## On the density and volume per atom of crystals that contain scandium

The table below lists the density and volume per atom of 8 crystals that contain scandium, all calculated at the PET-OMat-S+D3(BJ) level with UPET 0.3.1.

```
crystal      structure  density (g/cm³)  volume per atom (Å³)
Sc3In2N5          Immm             6.10                11.822
YSc2Al2GaN6         C2             5.05                10.601
Sc3GaInN5         I4mm             5.73                11.293
ScSbTe2Se           Cm             6.26                26.579
Sc3Al2N5          R-3m             4.29                10.026
Sc4AlN5           Immm             4.30                10.693
YScAlInN4         Pmm2             5.81                11.840
ScInSiGeO7          P1             4.53                12.419
```

No crystal in the table exceeds ScSbTe2Se in volume per atom (26.579 Å³), and none falls below Sc3Al2N5 (10.026 Å³). There is a general tendency for the volume per atom to be larger in those crystals whose density is higher.

Compare Sc3In2N5 with ScInSiGeO7. With 6.10 g/cm³ against 4.53 g/cm³, Sc3In2N5 has a higher density, yet its volume per atom of 11.822 Å³ is smaller than the 12.419 Å³ of ScInSiGeO7. Dividing the mean atomic mass, in u, by the volume per atom, in Å³, and multiplying by 1.6605 gives the density in g/cm³. Averaged over the 4 crystals that contain aluminium, the volume per atom is 10.790 Å³, compared with 15.528 Å³ for the others.